### The effective electron mass and minimum direct gap of crystals of space group Fm-3m from calculation

All values in the table were calculated with WC in FLEUR MaX-R8.1 and give the effective electron mass and minimum direct gap of 10 crystals of space group Fm-3m. Prior to these calculations, the structures were relaxed with r2SCAN.

```
crystal    electron mass (mₑ)  minimum direct gap (eV)
ZrTiPb2O6                0.73                      2.4
Sr2HfSiO6                0.69                      4.3
Ba2TaAsO6                0.64                      2.3
Ba2ZrPbO6                0.37                      2.3
Sr2YSbO6                 0.36                      3.7
Sr2AlSbO6                0.30                      2.3
ZrSnPb2O6                0.28                      2.5
Mg2ZrSnO6                0.27                      1.0
ZrTiSn2O6                0.24                      1.7
Sr2GaSbO6                0.20                      1.1
```

Crystals with a larger effective electron mass tend to have a larger minimum direct gap. Compared with ZrSnPb2O6, Ba2TaAsO6 has the larger effective electron mass (0.64 mₑ against 0.28 mₑ), yet its minimum direct gap is smaller, at 2.3 eV against 2.5 eV. Averaged over the 3 crystals that contain tin, the effective electron mass is 0.26 mₑ. The remaining crystals average 0.47 mₑ. Whether every crystal listed can be synthesized is not established by these calculations. Some are known only on paper.